### Calculated volume per atom and band gap of crystals that contain calcium

The table lists volume per atom and band gap for 10 crystals that contain calcium, calculated with PBEsol in VASP 6.6.1.

```
crystal	structure	volume per atom (Å³)	band gap (eV)
Ca2ScVO6	P4/mmm	11.8	0.0
BaCaTi2O6	Cmcm	11.9	1.9
SrCaZrSnO6	P4mm	13.7	2.7
CaPt4O8	R-3m	14.4	0.0
BaCa2F6	P-3m1	15.4	6.7
CaGeN2	R-3m	17.3	0.8
Ca2Au3PdSi4	C222	18.1	0.0
Ca2TeS	R-3m	26.6	1.2
CaCu2GeTe4	I-42m	29.6	0.5
CaPbTe2	P4/mmm	32.6	1.0
```

The volume per atom does not follow the band gap in any clear way.

The PBEsol band gaps are usually smaller than measured values.